# Calculated transverse speed of sound, longitudinal speed of sound and elastic constant C12 of crystals that contain lithium

Using GPAW, the transverse speed of sound, longitudinal speed of sound and elastic constant C12 of 10 crystals that contain lithium were calculated with r2SCAN+D3(BJ). The results are set out in the table below.

| crystal | transverse speed of sound (km/s) | longitudinal speed of sound (km/s) | C12 (GPa) |
|---|---|---|---|
| LiHg (CsCl type) | 1.430 | 2.6 | 33 |
| LiInTe2 (I-42d) | 1.572 | 3.0 | 21 |
| Li2Te (antifluorite) | 2.425 | 4.0 | 17 |
| LiMg2Ag (Heusler) | 2.850 | 4.9 | 41 |
| Li3BrCl2 (I4/mmm) | 3.007 | 5.0 | 17 |
| Li2Se (antifluorite) | 3.161 | 5.1 | 19 |
| Li3As (Fm-3m) | 3.675 | 5.8 | 32 |
| LiZnP (half-Heusler) | 3.986 | 6.4 | 38 |
| Li2S (antifluorite) | 4.636 | 7.4 | 21 |
| Li3P (Fm-3m) | 5.106 | 8.0 | 36 |

In this table, elastic constant C12 and longitudinal speed of sound show no clear relation to each other. Along Li2S 21 GPa, Li2Se 19 GPa, Li2Te 17 GPa, where one element moves down its group while the rest stay the same, the elastic constant C12 decreases step by step.